### Computed elastic constant C44 and mean nearest-neighbour distance for crystals of space group P-43m

Using PET-OMat-S as implemented in UPET 0.3.1, we computed the elastic constant C44 and mean nearest-neighbour distance of 12 crystals of space group P-43m. The table below summarizes these values. The calculations do not establish that every crystal listed here can be made, and a few of them exist only on paper.

| crystal | C44 (GPa) | mean nearest-neighbour distance (Å) |
|---|---|---|
| Na3YZnSe4 | 0.25 | 2.7180 |
| Cd4SeS3 | 24.95 | 2.5901 |
| Si3SnC4 | 185.77 | 1.9511 |
| Zr4Co4Sb3P | 69.86 | 2.5779 |
| Al4PN3 | 110.08 | 2.0046 |
| Cu4SnN4 | 50.77 | 2.0455 |
| Si7C | 79.59 | 2.1365 |
| Hg4SeS3 | 26.01 | 2.6175 |
| Y3BePS4 | 38.12 | 2.3836 |
| Sc3GaN4 | 68.46 | 2.0544 |
| Si3Sb4 | 29.69 | 2.6512 |
| Zn4SeS3 | 44.45 | 2.3807 |

The mean nearest-neighbour distance and the elastic constant C44 largely run against each other, so a larger mean nearest-neighbour distance mostly comes with a lower elastic constant C44. Compare Zr4Co4Sb3P with Cu4SnN4. The mean nearest-neighbour distance is larger for Zr4Co4Sb3P (2.5779 Å against 2.0455 Å), but the elastic constant C44 of Zr4Co4Sb3P is higher (69.86 GPa against 50.77 GPa). Along Zn4SeS3 44.45 GPa, Cd4SeS3 24.95 GPa, Hg4SeS3 26.01 GPa, in which only one element changes down its group, the elastic constant C44 follows no steady trend.